For this exercise we computed the orbital moment of the most magnetic element and net spin moment per atom of 9 crystals that contain platinum with LDA, using the unnamed plane-wave code, and collected the results in the following table.

```json
[
  {"crystal": "CoNiPt4", "structure": "P4/nmm", "orbital moment of the most magnetic element (μB)": 0.039, "net moment per atom (μB)": 0.597},
  {"crystal": "CrPt3", "structure": "Cu3Au type", "orbital moment of the most magnetic element (μB)": 0.103, "net moment per atom (μB)": 0.643},
  {"crystal": "Mn4Co3Pt", "structure": "P4/mmm", "orbital moment of the most magnetic element (μB)": 0.022, "net moment per atom (μB)": 2.039},
  {"crystal": "CoPt2", "structure": "I4/mmm", "orbital moment of the most magnetic element (μB)": 0.036, "net moment per atom (μB)": 0.843},
  {"crystal": "NiPt2", "structure": "I4/mmm", "orbital moment of the most magnetic element (μB)": 0.011, "net moment per atom (μB)": 0.265},
  {"crystal": "CrPdPt2", "structure": "P4/mmm", "orbital moment of the most magnetic element (μB)": 0.037, "net moment per atom (μB)": 0.625},
  {"crystal": "MnPtGe", "structure": "P6_3/mmc", "orbital moment of the most magnetic element (μB)": 0.019, "net moment per atom (μB)": 1.032},
  {"crystal": "CoNiPt4", "structure": "P4/mmm", "orbital moment of the most magnetic element (μB)": 0.044, "net moment per atom (μB)": 0.612},
  {"crystal": "Cr2Pd5Pt", "structure": "I4/mmm", "orbital moment of the most magnetic element (μB)": 0.038, "net moment per atom (μB)": 0.611}
]
```

If you compare the orbital moment of the most magnetic element with the net spin moment per atom, you will not find a consistent pattern in this table. If we split the table into the 3 crystals that contain chromium and the remaining ones, the mean orbital moment of the most magnetic element is 0.059 μB for the first group and 0.028 μB for the second. The orbital moment of the most magnetic element ranges from 0.011 μB for NiPt2 up to 0.103 μB for CrPt3.